Crystals of space group I4/mmm that contain oxygen and their calculated lattice parameter a, density and elastic constant C44

We consider 13 crystals of space group I4/mmm that contain oxygen. Their lattice parameter a, density and elastic constant C44, given in the table, are results of rigid-ion Morse calculations carried out in LAMMPS.

```
crystal,a (Å),density (g/cm³),C44 (GPa)
Mg4MnO5,3.029,3.929,97.3
Ca4ZnO5,3.334,3.935,51.3
Mg4ZnO5,2.988,4.270,108.4
Mg5Zn2O7,2.984,4.600,109.9
Sr3Al2O6,3.758,4.775,51.0
Sr2TiO4,3.869,4.921,48.5
Sr2SiO4,3.705,5.079,51.5
CaZn2O3,3.175,5.520,20.3
Ba2ZrO4,4.167,5.985,29.6
Ba2TiO4,3.983,5.990,30.9
Ba3Zr2O7,4.181,6.070,39.1
Ba2SnO4,4.089,6.631,30.4
Ba3Sn2O7,4.106,6.836,40.9
```

The elastic constant C44 is highest for Mg5Zn2O7, which reaches 109.9 GPa, and lowest for CaZn2O3, which has 20.3 GPa. In most cases, the crystals whose elastic constant C44 is higher are those whose density is lower. One exception is Ba3Sn2O7. Its elastic constant C44 of 40.9 GPa exceeds the 20.3 GPa of CaZn2O3, while its density, at 6.836 g/cm³, is higher than that of CaZn2O3, at 5.520 g/cm³.